The minimum direct gap, effective electron mass and mean nearest-neighbour distance listed here for 8 crystals that contain tellurium are calculated values (PBEsol+D3, SIESTA).

```
crystal      structure  minimum direct gap (eV)  electron mass (mₑ)  mean nearest-neighbour distance (Å)
Zn3Te2Se          P3m1                     0.71                0.09                                2.533
Mg2TeSe         Pmn2_1                     2.08                0.18                                2.617
Cd4Te3S           Pmm2                     0.62                0.07                                2.649
Li2Te     antifluorite                     3.29                0.35                                2.771
In2HgTe4           I-4                     0.51                0.05                                2.805
Na2Te     antifluorite                     2.21                0.22                                3.104
K2Te      antifluorite                     2.39                0.28                                3.478
Rb2Te     antifluorite                     2.32                0.28                                3.618
```

The largest effective electron mass belongs to Li2Te, at 0.35 mₑ, and the smallest effective electron mass to In2HgTe4, at 0.05 mₑ. On the whole, the minimum direct gap is larger for crystals whose effective electron mass is larger.